For 14 crystals that contain aluminium, we calculated the densities of states near the Fermi level. The calculations used PBE and were carried out in SIESTA. The crystal structures were relaxed beforehand with PBEsol. Unlike the other columns, the mean atomic mass is not a calculated value. It is read off the formula.

| crystal | mean atomic mass (u) | DOS within 0.2 eV of the Fermi level (states/eV per atom) |
|---|---|---|
| AlB2PN2 (Imm2) | 17.93 | 0.09 |
| VAlO3 (R-3) | 25.18 | 0.52 |
| CaLiAlCu (F-43m) | 34.39 | 0.60 |
| Al2Co (P-3m1) | 37.63 | 0.58 |
| AlRuN2 (R-3m) | 39.02 | 0.62 |
| Mn3AlN (Pm-3m) | 41.16 | 0.63 |
| Sc2Nb2Al3 (P6/mmm) | 50.95 | 0.64 |
| Al4Ag3 (R3m) | 61.65 | 0.30 |
| Ba3Al2Si2 (Immm) | 74.59 | 0.48 |
| AlInSbAs (Pmm2) | 84.62 | 0.39 |
| HfTaAlC (P-3m1) | 99.61 | 0.30 |
| AlGaW4C2 (P-6m2) | 107.01 | 0.55 |
| AlAu (Pnma) | 111.98 | 0.24 |
| AlCoIr2 (P3m1) | 117.59 | 1.11 |

In this table, the mean atomic mass and the density of states near the Fermi level show no clear relation. Of all the crystals here, AlCoIr2 has the highest density of states near the Fermi level, at 1.11 states/eV per atom. AlB2PN2 has the lowest, at 0.09 states/eV per atom.